### Crystals that contain nitrogen: elastic constant C44, formation energy and Poisson's ratio

The calculations used rSCAN in VASP and cover 7 crystals that contain nitrogen. For each, the table gives the elastic constant C44, formation energy and Poisson's ratio.

| crystal | structure | C44 (GPa) | formation energy (eV/atom) | Poisson's ratio |
|---|---|---|---|---|
| InN | wurtzite | 54.9 | -0.1246 | 0.316 |
| VN | rock salt | 140.0 | -1.1851 | 0.281 |
| AlN | wurtzite | 125.3 | -1.7119 | 0.240 |
| TiN | rock salt | 173.5 | -1.9780 | 0.235 |
| HfN | rock salt | 131.1 | -2.0106 | 0.254 |
| YScN2 | P4/mmm | 151.1 | -2.0368 | 0.194 |
| HfNF | half-Heusler | 56.5 | -2.7316 | 0.321 |

The Poisson's ratio is highest for HfNF and lowest for YScN2. There is a tendency for the Poisson's ratio to be lower where the elastic constant C44 is higher. A departure from this pattern appears for VN and AlN. The elastic constant C44 is higher for VN (140.0 GPa) than for AlN (125.3 GPa), yet the Poisson's ratio is higher for VN (0.281) than for AlN (0.240).